The following values are calculated, not measured: bulk modulus, elastic constant C44, elastic constant C33 and shear modulus for 9 crystals that contain tungsten, obtained with PET-OMAD-S in UPET.

| crystal | structure | bulk modulus (GPa) | C44 (GPa) | C33 (GPa) | shear modulus (GPa) |
|---|---|---|---|---|---|
| WSiC2 | P-4m2 | 232.95 | 0.6 | 370.4 | 24 |
| WMoS6 | P4/mmm | 95.31 | 15.6 | 213.2 | 34 |
| TiAl7Rh3W | P312 | 143.80 | 55.4 | 268.5 | 60 |
| Nb4W5 | P-3m1 | 223.62 | 78.4 | 320.4 | 75 |
| TaWMoAs3 | P-6m2 | 189.99 | 155.4 | 376.6 | 99 |
| ReWO6 | P4/mbm | 167.54 | 64.4 | 634.7 | 122 |
| VWSi2Ge2 | P4/mmm | 180.31 | 153.0 | 393.9 | 137 |
| Ti2WCN2 | P3m1 | 273.65 | 177.8 | 409.3 | 144 |
| Ti3WN4 | P-3m1 | 283.75 | 156.2 | 648.1 | 173 |

At the upper end of the elastic constant C44 values is Ti2WCN2 with 177.8 GPa. At the lower end is WSiC2 with 0.6 GPa. Crystals with a higher shear modulus tend to have a higher elastic constant C44 as well, although the trend is not strict. An exception is ReWO6: its shear modulus (122 GPa) is higher than that of Nb4W5 (75 GPa), yet its elastic constant C44 (64.4 GPa) is lower than that of Nb4W5 (78.4 GPa).